# Band gap, density of states near the Fermi level and transverse speed of sound for a set of crystals that contain oxygen

For 8 crystals that contain oxygen, the band gap, density of states near the Fermi level and transverse speed of sound were calculated with PBEsol. The calculations were run in the unnamed code, and the results are collected in the table below.

| crystal | structure | band gap (eV) | DOS within 0.2 eV of the Fermi level (states/eV per atom) | transverse speed of sound (km/s) |
|---|---|---|---|---|
| LaWO4 | Cmmm | 0.00 | 0.4 | 2.572 |
| Ca2Ti2O5 | P4/mmm | 0.00 | 0.4 | 4.251 |
| Ba2HfTaO6 | Fm-3m | 0.00 | 0.2 | 3.299 |
| IrWO4 | Cmmm | 0.00 | 0.3 | 2.894 |
| Sr2Ti2O5 | P4/mmm | 0.00 | 0.4 | 3.990 |
| VIrO4 | Cmmm | 0.00 | 0.6 | 3.312 |
| Ca3ZnO | Pm-3m | 0.00 | 0.7 | 3.340 |
| ZrHfCO | P3m1 | 0.00 | 0.2 | 3.566 |

The transverse speed of sound ranges from 2.572 km/s for LaWO4 to 4.251 km/s for Ca2Ti2O5. The transverse speed of sound does not follow the density of states near the Fermi level in any evident way.